Films with (010) faces that contain silicon: computed density of states near the Fermi level and mean nearest-neighbour distance

The following table holds the density of states near the Fermi level and mean nearest-neighbour distance of 15 films with (010) faces that contain silicon. All values come from calculations with PBE in SIESTA.

```
crystal	crystal structure	film	DOS within 0.2 eV of the Fermi level (states/eV per atom)	mean nearest-neighbour distance (Å)
Ni2SiGe(010)	P2_1/m	8.5 Å	0.449	2.300
Ni2Pd2PtSi2Ge(010)	–	12 Å, Pt at the surface	0.501	2.385
CoNi2PtSi4(010)	–	12 Å, Co at the surface	0.499	2.292
Ni2Pd2Si3Ge(010)	–	11 Å, Ge at the surface	0.470	2.384
Ti2NiPtSi4(010)	–	13 Å, Ni at the surface	0.578	2.459
NiPdSiGe(010)	–	12 Å, Ge at the surface	0.553	2.397
Ni2Pd2Si2GeSn(010)	–	12 Å, Sn at the surface	0.497	2.423
TiPtSi2(010)	–	13 Å, Pt at the surface	0.506	2.499
Ni2PdPtSi4(010)	–	12 Å, Pd at the surface	0.479	2.356
TiIrSi2(010)	P2_1/m	4.0 Å	0.564	2.524
TiTaSi2(010)	–	8 Å, Ta at the surface	0.644	2.625
NiSi(010)	Pnma	6.8 Å	0.419	2.284
NiPdSi2(010)	–	11 Å, Si at the surface	0.369	2.354
Ni2PtIrSi4(010)	–	12 Å, Ir at the surface	0.376	2.328
TiSi(010)	–	8 Å, Ti at the surface	0.872	2.623
```

The largest value of the mean nearest-neighbour distance belongs to TiTaSi2(010) (2.625 Å) and the smallest to NiSi(010) (2.284 Å). The table shows a tendency for the density of states near the Fermi level to increase with the mean nearest-neighbour distance. A comparison of Ni2Pd2Si3Ge(010) and CoNi2PtSi4(010) runs against this tendency. Ni2Pd2Si3Ge(010) has the larger mean nearest-neighbour distance of the two (2.384 Å against 2.292 Å), while its density of states near the Fermi level (0.470 states/eV per atom) is lower than that of CoNi2PtSi4(010) (0.499 states/eV per atom).